In this exercise we look at 11 sheets that contain chlorine. For each one, the band gap and effective electron mass were calculated with r2SCAN, using the unnamed plane-wave code.

| crystal | band gap (eV) | electron mass (mₑ) |
|---|---|---|
| Sn2PNCl2 | 0.959 | 0.19 |
| CrClO | 1.642 | 1.22 |
| Zr8IBrN8Cl6 | 2.239 | 0.35 |
| RbNbCl6 | 2.498 | 1.33 |
| Sn2AsPCl2 | 1.930 | 0.13 |
| Sn2BiPCl2 | 0.661 | 0.11 |
| NaNbCl6 | 2.622 | 2.11 |
| Zr4BrN4Cl3 | 2.246 | 0.36 |
| Sn2SbPCl2 | 1.105 | 0.14 |
| Zr4IN4Cl3 | 2.231 | 0.35 |
| LiNbCl6 | 2.533 | 2.32 |

If we sort by effective electron mass, LiNbCl6 comes out on top with 2.32 mₑ and Sn2BiPCl2 ends up last with 0.11 mₑ. In most rows, the effective electron mass is larger when the band gap is larger. This is a tendency rather than a strict rule. A departure from this is found for Zr8IBrN8Cl6 and CrClO. Although the band gap of Zr8IBrN8Cl6 is larger (2.239 eV versus 1.642 eV), its effective electron mass is smaller (0.35 mₑ versus 1.22 mₑ). Likewise, compare Sn2AsPCl2 with Sn2PNCl2. Although Sn2AsPCl2 has the larger band gap of the two (1.930 eV against 0.959 eV), its effective electron mass is smaller (0.13 mₑ against 0.19 mₑ).